For 13 crystals of space group Cm that contain nitrogen I computed the mean nearest-neighbour distance, maximum zone-centre phonon frequency without LO shift and shear modulus with PET-MAD-S 1.6. The calculations were carried out in UPET 0.3.1, and the table summarizes the results.

\begin{tabular}{lrrr}
\hline
crystal & mean nearest-neighbour distance (Å) & max. phonon at Γ, no LO shift (cm⁻¹) & shear modulus (GPa) \\
\hline
GaIn4BN6 & 1.865 & 763.77 & 83.55 \\
Al3GaIn2N6 & 1.940 & 751.06 & 97.39 \\
Ga2BiN3 & 1.994 & 714.87 & 57.17 \\
YSc4Al2InN8 & 2.011 & 674.52 & 49.74 \\
ScGaIn4N6 & 2.058 & 622.27 & 58.87 \\
Sc3GaIn2N6 & 2.059 & 670.43 & 39.43 \\
HfTi5CN5 & 2.109 & 685.88 & 157.46 \\
AlGa3Sb2N2 & 2.123 & 647.99 & 39.12 \\
Ta2Nb2CN3 & 2.149 & 767.34 & 130.58 \\
In8AsN7 & 2.186 & 578.04 & 45.92 \\
Y5GaN6 & 2.189 & 619.21 & 51.11 \\
ZrHf2TiN4 & 2.215 & 559.12 & 135.42 \\
GaIn5As3N3 & 2.265 & 510.22 & 38.81 \\
\hline
\end{tabular}

The maximum zone-centre phonon frequency without LO shift and the mean nearest-neighbour distance broadly run against each other in this table. A higher maximum zone-centre phonon frequency without LO shift usually comes with a smaller mean nearest-neighbour distance. The trend breaks down for Ta2Nb2CN3 relative to YSc4Al2InN8. Its maximum zone-centre phonon frequency without LO shift is higher, at 767.34 cm⁻¹ against 674.52 cm⁻¹, but its mean nearest-neighbour distance is larger, at 2.149 Å against 2.011 Å. The mean nearest-neighbour distance ranges from 1.865 Å for GaIn4BN6 to 2.265 Å for GaIn5As3N3.